## Computed maximum gap near the Fermi level and maximum atomic spin moment across point defects in crystals that contain nitrogen

Calculations with r2SCAN+rVV10 in the unnamed plane-wave code gave the maximum gap near the Fermi level and maximum atomic spin moment of 9 point defects in crystals that contain nitrogen, which are listed here. Structural relaxation preceded these calculations and was carried out with r2SCAN.

| crystal | crystal structure | defect | max. gap near the Fermi level (eV) | max. spin moment of an atom (μB) |
|---|---|---|---|---|
| AlN | wurtzite | close pair of Na dopants, cell of 48 atoms | 2.9 | 0.67 |
| Si2GeN4 | P1 | Si vacancy (site 8 of 8), cell of 27 atoms | 2.2 | 0.65 |
| ScAlN2 | Pna2_1 | N vacancy (site 1 of 2), cell of 31 atoms | 1.6 | 0.12 |
| Al2GaInN4 | P-42m | N interstitial, cell of 65 atoms | 1.4 | 0.24 |
| Mg2InSbN4 | Pmn2_1 | Na-doped, cell of 64 atoms | 1.0 | 0.58 |
| MnSiN2 | Pna2_1 | Sb-doped, cell of 32 atoms | 0.9 | 3.91 |
| SiGe2Sn3N8 | Pm | Sn vacancy (site 1 of 3), cell of 27 atoms | 0.6 | 0.67 |
| Ge2SnN4 | P2_1/m | Sn vacancy, cell of 27 atoms | 0.5 | 0.65 |
| YSc3AlN5 | Cm | N interstitial, cell of 51 atoms | 0.2 | 0.14 |

No consistent relation between the maximum gap near the Fermi level and the maximum atomic spin moment is apparent here. At 2.9 eV, the maximum gap near the Fermi level of AlN (close pair of Na dopants) is the largest in the set. That of the N interstitial in YSc3AlN5, 0.2 eV, is the smallest.